## Screening of crystals that contain niobium: formation energy, density of states at the Fermi level and mean nearest-neighbour distance

The table below lists the formation energy, density of states at the Fermi level and mean nearest-neighbour distance of 6 crystals that contain niobium, calculated with PBE in CP2K 2026.2. The column for mean atomic mass is derived from the chemical formulae rather than from the calculations.

| crystal | structure | formation energy (eV/atom) | mean atomic mass (u) | DOS at the Fermi level (states/eV per atom) | mean nearest-neighbour distance (Å) |
|---|---|---|---|---|---|
| NbW | I4_1/amd | −0.02 | 138.4 | 0.66 | 2.80 |
| NbSbSe4 | Cmmm | −0.28 | 88.4 | 0.35 | 2.63 |
| NbNiMo2 | Heusler | 0.22 | 85.9 | 1.71 | 2.70 |
| NbGe2 | Fddd | −0.30 | 79.4 | 0.45 | 2.67 |
| BaSrNb2O6 | P4/mmm | −2.83 | 50.7 | 0.27 | 2.22 |
| ScNbC2 | R-3m | −0.69 | 40.5 | 0.16 | 2.25 |

NbW shows the largest mean nearest-neighbour distance in the set, 2.80 Å, while the smallest mean nearest-neighbour distance, 2.22 Å, is found for BaSrNb2O6. The data suggest a general tendency: where the mean nearest-neighbour distance is larger, the formation energy is usually higher too. One departure from the trend concerns NbW and NbNiMo2. With 2.80 Å against 2.70 Å, NbW has the larger mean nearest-neighbour distance, but its formation energy (−0.02 eV/atom) is lower than that of NbNiMo2 (0.22 eV/atom).